Crystals that contain copper: maximum atomic spin moment, density of states near the Fermi level, volume per atom and degree of spin polarisation near the Fermi level

For 13 crystals that contain copper, the maximum atomic spin moment, density of states near the Fermi level, volume per atom and degree of spin polarisation near the Fermi level given here were calculated with PBE, using VASP 6.6.1.

```json
[
  {"crystal": "Cu2BrN", "structure": "P3m1", "max. spin moment of an atom (μB)": 0.204, "DOS within 0.2 eV of the Fermi level (states/eV per atom)": 1.0, "volume per atom (Å³)": 16.68, "degree of spin polarisation (%)": 28.1},
  {"crystal": "Sr2CuS3", "structure": "P-6", "max. spin moment of an atom (μB)": 0.333, "DOS within 0.2 eV of the Fermi level (states/eV per atom)": 0.6, "volume per atom (Å³)": 31.35, "degree of spin polarisation (%)": 39.5},
  {"crystal": "NiCu2SnS4", "structure": "I-42m", "max. spin moment of an atom (μB)": 0.581, "DOS within 0.2 eV of the Fermi level (states/eV per atom)": 0.7, "volume per atom (Å³)": 19.40, "degree of spin polarisation (%)": 24.2},
  {"crystal": "Ni3Cu", "structure": "R-3m", "max. spin moment of an atom (μB)": 0.657, "DOS within 0.2 eV of the Fermi level (states/eV per atom)": 1.4, "volume per atom (Å³)": 11.13, "degree of spin polarisation (%)": 72.4},
  {"crystal": "La2CoCuSb4", "structure": "P-4m2", "max. spin moment of an atom (μB)": 1.013, "DOS within 0.2 eV of the Fermi level (states/eV per atom)": 0.7, "volume per atom (Å³)": 24.93, "degree of spin polarisation (%)": 36.4},
  {"crystal": "Al2CoCu", "structure": "R3m", "max. spin moment of an atom (μB)": 1.030, "DOS within 0.2 eV of the Fermi level (states/eV per atom)": 0.7, "volume per atom (Å³)": 13.45, "degree of spin polarisation (%)": 46.8},
  {"crystal": "Co7Cu", "structure": "P4/mmm", "max. spin moment of an atom (μB)": 1.664, "DOS within 0.2 eV of the Fermi level (states/eV per atom)": 1.1, "volume per atom (Å³)": 11.01, "degree of spin polarisation (%)": 73.2},
  {"crystal": "CoCu5Ag2", "structure": "P3m1", "max. spin moment of an atom (μB)": 1.734, "DOS within 0.2 eV of the Fermi level (states/eV per atom)": 0.5, "volume per atom (Å³)": 13.49, "degree of spin polarisation (%)": 37.2},
  {"crystal": "CoNi2Cu", "structure": "P-6m2", "max. spin moment of an atom (μB)": 1.740, "DOS within 0.2 eV of the Fermi level (states/eV per atom)": 1.2, "volume per atom (Å³)": 11.15, "degree of spin polarisation (%)": 71.1},
  {"crystal": "Co2CuPd", "structure": "P4mm", "max. spin moment of an atom (μB)": 1.785, "DOS within 0.2 eV of the Fermi level (states/eV per atom)": 0.9, "volume per atom (Å³)": 12.39, "degree of spin polarisation (%)": 61.0},
  {"crystal": "CoCuAg2", "structure": "P-6m2", "max. spin moment of an atom (μB)": 1.803, "DOS within 0.2 eV of the Fermi level (states/eV per atom)": 0.7, "volume per atom (Å³)": 14.81, "degree of spin polarisation (%)": 54.9},
  {"crystal": "Mn6Cu2CO", "structure": "P4/mmm", "max. spin moment of an atom (μB)": 3.243, "DOS within 0.2 eV of the Fermi level (states/eV per atom)": 0.6, "volume per atom (Å³)": 12.06, "degree of spin polarisation (%)": 10.9},
  {"crystal": "MnCu3Sb2", "structure": "P4mm", "max. spin moment of an atom (μB)": 3.631, "DOS within 0.2 eV of the Fermi level (states/eV per atom)": 0.4, "volume per atom (Å³)": 17.14, "degree of spin polarisation (%)": 16.9}
]
```

Where the degree of spin polarisation near the Fermi level is higher, the density of states near the Fermi level is mostly higher as well. Not every pair follows the pattern. For Al2CoCu and Cu2BrN, the degrees of spin polarisation near the Fermi level are 46.8 % and 28.1 %, so Al2CoCu has the higher degree of spin polarisation near the Fermi level, yet the densities of states near the Fermi level are 0.7 states/eV per atom and 1.0 states/eV per atom, and the density of states near the Fermi level of Al2CoCu is the lower one. Averaged over the 3 crystals that contain nickel, the density of states near the Fermi level is 1.1 states/eV per atom, compared with 0.7 states/eV per atom for the rest.